Below are 6 crystals of space group I4/mmm with their Fermi velocity, maximum zone-centre phonon frequency without LO shift, mean nearest-neighbour distance and minimum optical phonon frequency, as calculated using SIESTA with LDA.

| crystal | mean Fermi velocity (×10⁵ m/s) | max. phonon at Γ, no LO shift (cm⁻¹) | mean nearest-neighbour distance (Å) | min. optical phonon at Γ (cm⁻¹) |
|---|---|---|---|---|
| Cr2Al | 2.80 | 403 | 2.41 | 237 |
| Cr2In | 2.96 | 355 | 2.49 | 162 |
| Zr2Ag | 4.25 | 211 | 2.95 | 130 |
| MgSe2 | 4.30 | 181 | 2.69 | -107 |
| SrN2 | 5.41 | 1542 | 1.67 | 260 |
| ZrAl3 | 5.98 | 344 | 2.80 | 128 |

Where maximum zone-centre phonon frequency without LO shift is higher, mean nearest-neighbour distance is usually smaller. Compare Zr2Ag with MgSe2. The maximum zone-centre phonon frequency without LO shift of Zr2Ag is higher (211 cm⁻¹ against 181 cm⁻¹), yet its mean nearest-neighbour distance (2.95 Å) is larger than that of MgSe2 (2.69 Å). Of all entries, Zr2Ag has the largest mean nearest-neighbour distance at 2.95 Å, while SrN2 has the smallest at 1.67 Å.

In the table below, a negative phonon frequency stands for an imaginary one, and its presence indicates that the structure is unstable as given.